We calculated the minimum direct gap and surface energy for 13 films with (110) faces with PBEsol in VASP 6.6.1, and the results are listed below.

```
crystal       crystal structure    film  minimum direct gap (eV)  surface energy (J/m²)
NaF(110)              rock salt   6.6 Å                      4.9                   0.65
Cs3I2Br(110)             P4/mmm   6.3 Å                      3.7                   0.13
TiO2(110)              I4_1/amd  10.7 Å                      2.4                   1.20
BaTe(110)             rock salt   4.9 Å                      2.4                   0.47
HfSnO4(110)              I4_1md   7.2 Å                      2.3                   1.38
ZnSe(110)           zinc blende  11.9 Å                      1.7                   0.41
CuCl(110)           zinc blende   5.6 Å                      1.7                  -0.02
MgTe(110)             rock salt   4.2 Å                      1.4                   0.40
NaAgO(110)               I4/mmm  19.9 Å                      1.4                   0.33
PbTe(110)             rock salt   4.6 Å                      1.2                   0.26
GaAs(110)           zinc blende  12.1 Å                      1.0                   0.70
Ca2AuN(110)                Cmcm   3.4 Å                      0.7                   0.88
TiCoBi(110)        half-Heusler  10.5 Å                      0.2                   1.64
```

For this set of crystals, there is no clear link between the minimum direct gap and the surface energy.